Arsenic-doped crystals compared by maximum gap near the Fermi level, distance to the site's neighbours and change in volume per atom

Below are the maximum gap near the Fermi level, distance to the site's neighbours and change in volume per atom of 11 arsenic-doped crystals. Each value was computed with PBEsol in VASP 6.6.1.

```
crystal  crystal structure                                                                 defect  max. gap near the Fermi level (eV)  mean distance to neighbours (Å)  change in volume (%)
C                  diamond    As-doped, +0.5% biaxial strain in the (111) plane, cell of 32 atoms                                3.48                           1.7966                 2.965
NbPO5               P4/nmm                                             As-doped, cell of 28 atoms                                3.26                           1.6847                 1.800
ZnS                 P6_3mc                                             As-doped, cell of 48 atoms                                1.62                           2.3813                 0.621
Si6GeC5                 R3                                             As-doped, cell of 48 atoms                                1.42                           2.2587                −0.174
GaAlP2               P-4m2                                             As-doped, cell of 32 atoms                                1.41                           2.4318                 0.733
BaPbS2                R-3m                                             As-doped, cell of 28 atoms                                1.38                           3.0854                 0.402
CaTe2                 Pa-3                                             As-doped, cell of 24 atoms                                1.23                           2.5590                −1.115
GaN               wurtzite                                             As-doped, cell of 36 atoms                                1.18                           2.2638                 4.259
MgCdTe2                R3m  As-doped, +0.75% biaxial strain in the (0001) plane, cell of 28 atoms                                1.10                           2.5947                −0.846
CdTe           zinc blende                                             As-doped, cell of 32 atoms                                0.61                           2.5779                −1.563
Si7Ge                 Pmm2                                             As-doped, cell of 32 atoms                                0.27                           2.4244                −0.336
```

Of the crystals listed, As-doped GaN has the largest change in volume per atom, 4.259 %, and As-doped CdTe has the smallest, −1.563 %. Sorted by distance to the site's neighbours, the crystals fall roughly into the reverse order by change in volume per atom. A larger distance to the site's neighbours usually comes with a smaller change in volume per atom.

The tendency does not hold for As-doped GaAlP2 and As-doped Si6GeC5. The distance to the site's neighbours of As-doped GaAlP2, 2.4318 Å, is larger than that of As-doped Si6GeC5, 2.2587 Å, but its change in volume per atom, 0.733 %, is larger than the −0.174 % of As-doped Si6GeC5. The tendency is also broken by As-doped BaPbS2 and As-doped CaTe2. Although the distance to the site's neighbours of As-doped BaPbS2 is larger, at 3.0854 Å against 2.5590 Å, its change in volume per atom of 0.402 % is larger than the −1.115 % of As-doped CaTe2. Of the crystals in the table, 3 contain tellurium. Their mean change in volume per atom is −1.175 %, against 1.284 % for the remaining crystals. Compare As-doped Si6GeC5 and As-doped GaN. Their distances to the site's neighbours, 2.2587 Å and 2.2638 Å, are close, while their changes in volume per atom, −0.174 % and 4.259 %, differ markedly.